Using GPAW at the PBEsol level, we obtain the change in volume per atom and distance to the site's neighbours of 6 point defects in crystals that contain tantalum, listed in the table.

| crystal | crystal structure | defect | change in volume (%) | mean distance to neighbours (Å) |
|---|---|---|---|---|
| Ta2NbGe6 | C222 | 4.17% Si | -0.349 | 2.75 |
| TaAs2 | C2/m | 8.33% Ge | -0.022 | 2.68 |
| TaCu3S4 | P-43m | 12.5% As | 0.721 | 2.45 |
| Ta3VO10 | Pm | 10% F | 1.984 | 1.99 |
| BaSrScTaO6 | F-43m | Pb-doped, cell of 40 atoms | 3.232 | 2.19 |
| TaMo5 | Cmmm | 20% Pb | 7.319 | 2.85 |

We find no clear connection between the distance to the site's neighbours and the change in volume per atom here. TaMo5 with 20% Pb gives the largest distance to the site's neighbours, 2.85 Å. At the other end, Ta3VO10 with 10% F gives 1.99 Å.